### Minimum direct gaps of crystals that contain sulfur

We calculate the minimum direct gaps of 6 crystals that contain sulfur with r2SCAN in VASP and collect the values in the table below. We take the crystal structures from an earlier relaxation with PBE. Unlike the other columns, the mean atomic mass follows directly from the formula.

```
crystal	mean atomic mass (u)	minimum direct gap (eV)
Sn2Pb2SeS3 (R3m)	103.4	0.2
TlReS4 (I4_1/amd)	86.5	1.3
ReTeS (F-43m)	115.3	0.8
AlGaS3 (R-3)	38.6	2.1
TiP2S6 (Fdd2)	33.6	1.7
Pb7Se3S4 (R3m)	129.7	0.7
```

Crystals with a larger minimum direct gap mostly have a lower mean atomic mass. ReTeS and Sn2Pb2SeS3 go against this tendency: ReTeS has the larger minimum direct gap (0.8 eV against 0.2 eV), yet its mean atomic mass is higher (115.3 u against 103.4 u). Of all entries, AlGaS3 reaches the largest minimum direct gap (2.1 eV), while Sn2Pb2SeS3 stays at the smallest (0.2 eV).